We start from a table of 9 crystals that contain nitrogen. For each one it gives the longitudinal speed of sound and formation energy, as calculated with PET-OMAD-S+D3(BJ) in UPET 0.3.1.

| crystal | structure | longitudinal speed of sound (km/s) | formation energy (eV/atom) |
|---|---|---|---|
| YGaIn4N6 | P-3m1 | 6.087 | -0.3156 |
| Al2Ga4P3N3 | C222 | 6.935 | -0.5398 |
| Sc2Ga3InN6 | P-3m1 | 7.387 | -0.8534 |
| YScAl2N4 | P-42m | 7.501 | -1.4722 |
| Sc2AlIn2N5 | R3m | 7.638 | -1.0885 |
| Sc4AlInN6 | C2/m | 8.716 | -1.6657 |
| Sc2Al3InN6 | Amm2 | 9.264 | -1.3234 |
| AlCuSi2N4 | I-4 | 9.407 | -1.1145 |
| ScAlN2 | P4/mmm | 10.585 | -1.6891 |

In this set, no crystal has a longitudinal speed of sound above that of ScAlN2 (10.585 km/s), and none has one below that of YGaIn4N6 (6.087 km/s). On the whole, the formation energy decreases as the longitudinal speed of sound increases. Not every pair follows this. Although AlCuSi2N4 has a higher longitudinal speed of sound than YScAl2N4 (9.407 km/s against 7.501 km/s), its formation energy is higher (-1.1145 eV/atom against -1.4722 eV/atom). An almost equal longitudinal speed of sound does not guarantee a similar formation energy. Sc2Ga3InN6 and YScAl2N4 have longitudinal speeds of sound of 7.387 km/s and 7.501 km/s, yet formation energies of -0.8534 eV/atom and -1.4722 eV/atom.